## Crystals of space group Cmmm compared by formation energy and mean nearest-neighbour distance

The following table gives calculated values of formation energy and mean nearest-neighbour distance for 16 crystals of space group Cmmm. All values were obtained with PBE in SIESTA.

```
crystal       formation energy (eV/atom)  mean nearest-neighbour distance (Å)
AgPd3                            -0.0158                               2.7948
Mg4Ni3Ag                         -0.1386                               2.6849
TiMo                             -0.0830                               2.6811
SrLi2TaNbSe7                     -0.9450                               2.6336
TaSbSe4                          -0.2954                               2.6159
TaInSe4                          -0.4543                               2.5982
TaNb3P4                          -0.6094                               2.5356
YNi4Cu                           -0.2902                               2.4899
ZrTi3S8                          -1.3932                               2.3950
VCo3Si8                          -0.2604                               2.3358
Co3RuSi8                         -0.3737                               2.3334
BaSr2Ta3O9                       -2.9977                               2.2016
Ba2SrTi3O9                       -3.3330                               2.1548
MgPdF4                           -2.3977                               2.0613
MgMn2B2                          -0.3045                               2.0562
TaWO4                            -2.2297                               2.0107
```

- The mean nearest-neighbour distance ranges from 2.0107 Å for TaWO4 to 2.7948 Å for AgPd3.
- In general, the formation energy increases with the mean nearest-neighbour distance, although the correspondence is not strict.
- SrLi2TaNbSe7 departs from this trend. Its mean nearest-neighbour distance is larger than that of VCo3Si8 (2.6336 Å against 2.3358 Å), yet its formation energy is lower (-0.9450 eV/atom against -0.2604 eV/atom).
- With a mean nearest-neighbour distance of 2.0613 Å, MgPdF4 closely matches MgMn2B2 (2.0562 Å), but the formation energy of MgPdF4, -2.3977 eV/atom, is clearly distinct from the -0.3045 eV/atom of MgMn2B2.